## Product of resistivity and mean free path and lattice parameter c in crystals of space group Pmm2 that contain nitrogen

Listed are 10 crystals of space group Pmm2 that contain nitrogen with their product of resistivity and mean free path and lattice parameter c, as calculated with r2SCAN in the unnamed plane-wave code.

| crystal | resistivity × mean free path (×10⁻¹⁶ Ω m²) | c (Å) |
|---|---|---|
| AlAsPN | 22.91 | 4.490 |
| AlBPN | 14.74 | 4.803 |
| NbVCN | 9.28 | 4.998 |
| TaWCN | 75.89 | 5.070 |
| TiNbN2 | 11.29 | 5.070 |
| TiNbCN | 11.48 | 5.172 |
| TaNbCN | 10.21 | 5.179 |
| TiTaCN | 11.43 | 5.180 |
| HfNbN2 | 11.61 | 5.224 |
| WMoSiN | 15.41 | 6.155 |

Here lattice parameter c gives no clear indication of product of resistivity and mean free path. NbVCN has the smallest product of resistivity and mean free path (9.28 ×10⁻¹⁶ Ω m²), and TaWCN the largest (75.89 ×10⁻¹⁶ Ω m²).